We run LAMMPS with rigid-ion Morse on 7 crystals that contain oxygen and report their calculated elastic constant C12 and density in the table.

```
crystal            C12 (GPa)  density (g/cm³)
Mg3SiO5 (P4/nmm)       70.85            3.119
BaSrTi2O6 (Fm-3m)     128.33            5.552
ZrSiO4 (F-43m)        100.29            2.081
Sr3Al2O6 (I4/mmm)     154.11            4.775
Mg4MnO5 (I4/mmm)       90.79            3.929
MgO (P4_2/mnm)        100.72            2.653
GdScO3 (P-3m1)        180.08            6.325
```

GdScO3 shows the highest elastic constant C12 in the table (180.08 GPa), while Mg3SiO5 shows the lowest (70.85 GPa). Where the density is higher, the elastic constant C12 is usually higher too. One exception involves Mg3SiO5 and ZrSiO4. The density of Mg3SiO5 is higher (3.119 g/cm³ against 2.081 g/cm³), but its elastic constant C12 is lower (70.85 GPa against 100.29 GPa). Another exception involves Mg4MnO5 and MgO. Although the density of Mg4MnO5 is higher (3.929 g/cm³ against 2.653 g/cm³), the elastic constant C12 of Mg4MnO5 is lower than that of MgO (90.79 GPa against 100.72 GPa). The mean elastic constant C12 reaches 87.45 GPa among the 3 crystals that contain magnesium and 140.70 GPa among the rest.